Band gap and net spin moment per atom of crystals that contain copper

I run r2SCAN+D3(BJ)-ATM calculations in the unnamed plane-wave code for 8 crystals that contain copper, and the table shows the resulting band gap and net spin moment per atom. I include the mean atomic mass for comparison, but it comes straight from the formula, not from the calculations.

| crystal | structure | mean atomic mass (u) | band gap (eV) | net moment per atom (μB) |
|---|---|---|---|---|
| CdCu3O4 | P3m1 | 45.88 | 0.0 | 0.363 |
| CdCu3SiSnO8 | R3m | 41.27 | 1.0 | 0.214 |
| In2CuSnO6 | P-6m2 | 50.79 | 0.0 | 0.119 |
| GaCuO2 | P3m1 | 41.32 | 0.0 | 0.041 |
| CuH12C4I2N20 | P4nc | 16.86 | 1.1 | 0.026 |
| CuH12C4N20F2 | P4nc | 11.33 | 1.6 | 0.026 |
| CuH12C4N20Cl2 | P4nc | 12.17 | 1.4 | 0.026 |
| CuH12C4Br2N20 | P4nc | 14.45 | 1.2 | 0.026 |

CdCu3SiSnO8 and GaCuO2 have nearly the same mean atomic mass, 41.27 u and 41.32 u, but their band gap differs clearly: 1.0 eV against 0.0 eV. On the whole, the band gap falls as the mean atomic mass rises: where the mean atomic mass is higher, the band gap tends to be smaller. The crystals that contain oxygen (4 of them) have a mean band gap of 0.2 eV, the others one of 1.3 eV.